### Calculated band gap, work function and surface energy for films with (11-20) faces

This entry collects band gap, work function and surface energy of 8 films with (11-20) faces. We calculated everything with PBEsol, using VASP.

```
crystal	crystal structure	film	band gap (eV)	work function (eV)	surface energy (J/m²)
HfN(11-20)	wurtzite	5.2 Å	0.00	3.1	1.400
RhMo(11-20)	WC type	4.1 Å	0.00	4.6	2.948
ScHfSi(11-20)	P6_3/mmc	9.3 Å	0.00	3.3	1.493
Re(11-20)	hcp	6.9 Å	0.00	4.7	3.611
TaPbSe2(11-20)	P-6m2	6.8 Å	0.00	4.3	0.954
Re3N(11-20)	P-6m2	5.6 Å	0.00	4.7	3.946
Zr2Al(11-20)	P6_3/mmc	9.7 Å	0.00	4.1	1.824
Y2Sc2Si3(11-20)	P-6m2	9.4 Å	0.00	3.7	1.128
```

Roughly speaking, surface energy follows work function: a larger work function mostly goes with a higher surface energy. TaPbSe2(11-20) and ScHfSi(11-20) don't fit this. The work function of TaPbSe2(11-20) is larger (4.3 eV vs. 3.3 eV), but its surface energy of 0.954 J/m² is lower than the 1.493 J/m² of ScHfSi(11-20). Re3N(11-20) comes out with the highest surface energy, 3.946 J/m². The lowest surface energy belongs to TaPbSe2(11-20), at 0.954 J/m².